This table collects 7 crystals of space group P-3m1 that contain oxygen together with their maximum atomic spin moments. The values come from calculations with PBEsol, run in FLEUR MaX-R8.1. Unlike the other columns, the mean atomic mass is not calculated from the crystal structure but from the formula alone.

```
crystal,mean atomic mass (u),max. spin moment of an atom (μB)
GdInO3,64.0,6.9
FeCoO2,36.7,3.6
Ba2CoCuO6,49.3,0.7
Mg4CdCoO6,30.4,2.6
Gd2O3,72.5,6.9
Gd2SO2,75.7,6.9
MnCoO2,36.5,2.0
```

If you take only the 3 crystals that contain gadolinium, their maximum atomic spin moment averages 6.9 μB, compared with 2.2 μB for the rest. Crystals with a higher mean atomic mass mostly have a larger maximum atomic spin moment as well. Ba2CoCuO6 and Mg4CdCoO6 go against this. With 49.3 u, Ba2CoCuO6 has the higher mean atomic mass (for Mg4CdCoO6 it is 30.4 u), but the maximum atomic spin moment of Ba2CoCuO6, 0.7 μB, is smaller than that of Mg4CdCoO6, 2.6 μB.